# Calculated electron affinity, minimum direct gap and mean nearest-neighbour distance of films that contain sulfur

Listed below are the electron affinity, minimum direct gap and mean nearest-neighbour distance of 12 films that contain sulfur. All values were obtained from PBEsol calculations in GPAW.

\begin{tabular}{lrrrrr}
\hline
crystal & crystal structure & film & electron affinity (eV) & minimum direct gap (eV) & mean nearest-neighbour distance (Å) \\
\hline
GeS2(110) & I-42d & 5.9 Å & 4.642 & 2.00 & 2.1407 \\
Zn3BeSeS3(11-20) & P3m1 & 3.7 Å & 3.001 & 3.38 & 2.1722 \\
ZnS(110) & zinc blende & 11.4 Å & 3.697 & 2.35 & 2.2801 \\
AlGaS3(100) & C2/m & 15.1 Å & 5.374 & 0.98 & 2.2928 \\
Ga2GeS(110) & I-42d & 7.9 Å & 4.014 & 1.09 & 2.4090 \\
Li2S(111) & antifluorite & 16.4 Å & 1.168 & 3.56 & 2.4490 \\
CdS(11-20) & – & 8 Å, S at the surface & 4.270 & 1.85 & 2.4633 \\
GePbSeS(100) & Pmn2\_1 & 6.1 Å & 4.051 & 0.86 & 2.5403 \\
Sn2Pb3S5(010) & C2/m & 11.7 Å & 3.317 & 0.96 & 2.6433 \\
Bi4Te3S3(010) & Cm & 8.4 Å & 4.011 & 0.99 & 2.7023 \\
CaYAsS(110) & P4/mmm & 5.7 Å & 3.473 & 0.69 & 2.8046 \\
PbS(001) & rock salt & 14.7 Å & 3.650 & 0.61 & 2.8172 \\
\hline
\end{tabular}

For most pairs of crystals in the table, the one with the larger minimum direct gap has the smaller mean nearest-neighbour distance. Although the minimum direct gap of Li2S(111) (3.56 eV) is larger than that of GeS2(110) (2.00 eV), the mean nearest-neighbour distance of Li2S(111) (2.4490 Å) is larger than that of GeS2(110) (2.1407 Å). Likewise, the minimum direct gap of CdS(11-20) (1.85 eV) is larger than that of AlGaS3(100) (0.98 eV), while the mean nearest-neighbour distance of CdS(11-20) (2.4633 Å) is larger than that of AlGaS3(100) (2.2928 Å). The mean minimum direct gap is 0.81 eV over the 3 entries that contain lead and 1.88 eV over all other entries. With 3.56 eV, the minimum direct gap of Li2S(111) is the largest in the set. With 0.61 eV, that of PbS(001) is the smallest.